# Table of maximum atomic spin moment and maximum shift of a host atom for point defects in crystals that contain oxygen

Below you'll find 13 point defects in crystals that contain oxygen with their maximum atomic spin moment and maximum shift of a host atom. These are calculated values. The method was PBEsol, run in VASP.

| crystal | crystal structure | defect | max. spin moment of an atom (μB) | max. shift of a host atom (Å) |
|---|---|---|---|---|
| MoPO5 | P4/n | P vacancy, cell of 27 atoms | 0.10 | 0.2 |
| Mg4Zn3O7 | Cm | Zn vacancy (site 3 of 3), cell of 27 atoms | 0.24 | 0.2 |
| Si3GeO8 | C2 | F interstitial, cell of 25 atoms | 0.28 | 0.6 |
| HfTiO4 | P2_1/m | H interstitial, cell of 25 atoms | 0.47 | 0.4 |
| MgZnSi2O6 | R3 | F interstitial, cell of 41 atoms | 0.49 | 1.0 |
| TiO2 | Pbcn | Ti vacancy, cell of 23 atoms | 0.54 | 0.3 |
| MnO2 | P4_2/mnm | Mn vacancy, cell of 23 atoms | 2.25 | 0.2 |
| Al2CoO4 | spinel | Co-on-Al antisite, cell of 28 atoms | 2.49 | 0.0 |
| TaCrO4 | Cmmm | Cr-on-Ta antisite, cell of 24 atoms | 2.54 | 0.1 |
| CrHO2 | Cm | H interstitial, cell of 33 atoms | 3.19 | 0.5 |
| MnWO4 | P2/c | W vacancy, cell of 23 atoms | 3.54 | 0.3 |
| InFe3O6 | R3 | Fe vacancy (site 2 of 3), cell of 39 atoms | 3.75 | 0.3 |
| Fe3PO7 | R3m | Cu interstitial, cell of 34 atoms | 4.02 | 0.2 |

The Cu interstitial in Fe3PO7 has the largest maximum atomic spin moment in the table, at 4.02 μB. The P vacancy in MoPO5 has the smallest, at 0.10 μB. In this set, the maximum atomic spin moment doesn't follow the maximum shift of a host atom in any clear direction.